**Computed minimum direct gap and ionisation energy across films with (11-20) faces that contain germanium**

Calculated values of minimum direct gap and ionisation energy are given for 14 films with (11-20) faces that contain germanium. The calculations used LDA in SIESTA 5.4.2. The crystal structures had been relaxed beforehand with PBE.

```
crystal              crystal structure                    film  minimum direct gap (eV)  ionisation energy (eV)
Si2Ge3Sn(11-20)                   P3m1         6.2 Å, H-capped                    1.511                    4.79
Ge(11-20)                          R-3        12.5 Å, H-capped                    0.466                    4.42
ZnGeN2(11-20)                      R3m                   6.4 Å                    0.755                    5.90
SiGeSn2(11-20)                    P3m1         4.3 Å, H-capped                    2.539                    5.40
SiGe5(11-20)                      P3m1         6.1 Å, H-capped                    1.604                    4.75
Sr3Ge2PbCl12(11-20)                  –  8 Å, Ge at the surface                    3.039                    6.44
CaGaGeH(11-20)                    P3m1                   8.3 Å                    0.742                    4.24
Si2GeSn(11-20)                     R3m         8.2 Å, H-capped                    1.114                    4.65
Si2Ge5C3(11-20)                    R3m                   6.9 Å                    0.254                    4.72
AuGe2SbTe5(11-20)                 P3m1                   4.2 Å                    0.360                    4.52
ZnGeO3(11-20)                      R-3                   5.0 Å                    1.891                    7.37
SiGe(11-20)                       P3m1         4.0 Å, H-capped                    2.056                    5.10
GePb3C2(11-20)                    P3m1                   4.0 Å                    0.575                    4.77
SiGe2Sn(11-20)                     R3m         8.4 Å, H-capped                    1.192                    4.65
```

The ionisation energy and the minimum direct gap broadly move together: crystals with a higher ionisation energy generally have a larger minimum direct gap. ZnGeN2(11-20) and SiGe5(11-20) run against this: ZnGeN2(11-20) has the higher ionisation energy (5.90 eV against 4.75 eV), yet its minimum direct gap is smaller, 0.755 eV against 1.604 eV. Similarly, Si2Ge5C3(11-20) has a higher ionisation energy than CaGaGeH(11-20), at 4.72 eV compared with 4.24 eV, while its minimum direct gap is smaller, at 0.254 eV compared with 0.742 eV. With ionisation energy values of 4.75 eV and 4.72 eV, SiGe5(11-20) and Si2Ge5C3(11-20) are nearly matched, while their minimum direct gap values of 1.604 eV and 0.254 eV are not.